**Longitudinal speed of sound and transverse speed of sound for a set of crystals that contain lithium**

Using MACE and MACE-MPA-0, we calculated the longitudinal speed of sound and transverse speed of sound of 9 crystals that contain lithium, and the table that follows lists them for each crystal.

| crystal | structure | longitudinal speed of sound (km/s) | transverse speed of sound (km/s) |
|---|---|---|---|
| Li4SiGeS6 | Cm | 5.0 | 2.73 |
| Li3LaMn2 | P6/mmm | 3.8 | 2.05 |
| LiAg2Sn | Pm-3m | 3.2 | 1.42 |
| Li4AlGa3O8 | C2 | 6.5 | 3.60 |
| Li2PtOsO6 | R-3 | 5.4 | 2.95 |
| LiInGe | half-Heusler | 3.8 | 2.08 |
| LiGaNiCl6 | P-31c | 4.7 | 2.50 |
| Li2MnCl4 | I4/mmm | 5.0 | 2.92 |
| LiCuH2 | R-3m | 4.0 | 2.42 |

If you plot the transverse speed of sound against the longitudinal speed of sound, most points follow a rising trend, so a higher longitudinal speed of sound usually means a higher transverse speed of sound. As for the transverse speed of sound, the two ends of the range are marked by Li4AlGa3O8 with 3.60 km/s and by LiAg2Sn with 1.42 km/s.